**Effective electron mass, elastic constant C11 and elastic constant C44 of crystals that contain beryllium, calculated values**

The following table reports calculated effective electron mass, elastic constant C11 and elastic constant C44 for 14 crystals that contain beryllium. The calculations were made with r2SCAN, and VASP 6.6.1 was used throughout. These calculations leave open whether every crystal listed can be synthesised. Several of them exist only on paper.

```
crystal,structure,electron mass (mₑ),C11 (GPa),C44 (GPa)
BeTeO4,I-4,0.65,57,17
MgBeHg2Te4,P3m1,0.07,60,13
MgBe3Te4,P-43m,0.42,81,35
Be2Cd3Se4S,I-4m2,0.16,99,25
BeTe,wurtzite,0.35,121,35
Be2SiSnAs4,I-4,0.30,128,65
BeGeAs2,I-42d,0.32,134,70
Be2SiGeAs4,I-4,0.31,141,74
BeSe,wurtzite,0.39,160,47
BeS,zinc blende,0.36,162,86
Be2SiGeP4,I-4,0.33,169,89
BeS,wurtzite,0.41,195,57
BeO,P4_2/mnm,0.58,345,139
Be2C,antifluorite,0.29,598,207
```

The effective electron mass ranges from 0.07 mₑ for MgBeHg2Te4 to 0.65 mₑ for BeTeO4. The effective electron mass and the elastic constant C11 do not appear to be related in any systematic way here.